## Results for crystals of three elements: mean nearest-neighbour distance and minimum optical phonon frequency

For 9 crystals of three elements, the table gives the mean nearest-neighbour distance and minimum optical phonon frequency calculated with PBEsol in the unnamed plane-wave code.

| crystal | structure | mean nearest-neighbour distance (Å) | min. optical phonon at Γ (cm⁻¹) |
|---|---|---|---|
| TeSeO6 | R-3 | 1.83 | 207.5 |
| NiPtSi | I-4m2 | 2.37 | 205.2 |
| HfNbN2 | Pmm2 | 2.23 | 163.7 |
| NiCu2Pt | F-43m | 2.51 | 145.5 |
| HfGeO4 | Pmn2_1 | 1.94 | 89.8 |
| ZrHf3O8 | P-42m | 2.06 | 79.7 |
| ZnSiAs2 | I-42d | 2.38 | 72.2 |
| Zn2TeSe | P2 | 2.52 | 43.7 |
| HfSnSe4 | Imma | 2.68 | 13.0 |

As a rule, a higher minimum optical phonon frequency goes with a smaller mean nearest-neighbour distance in this table, though not in every case. NiPtSi and HfGeO4 go against this tendency. The minimum optical phonon frequency of NiPtSi is higher (205.2 cm⁻¹ against 89.8 cm⁻¹), but its mean nearest-neighbour distance is larger (2.37 Å against 1.94 Å). Of all entries, HfSnSe4 has the largest mean nearest-neighbour distance, at 2.68 Å, and TeSeO6 the smallest, at 1.83 Å.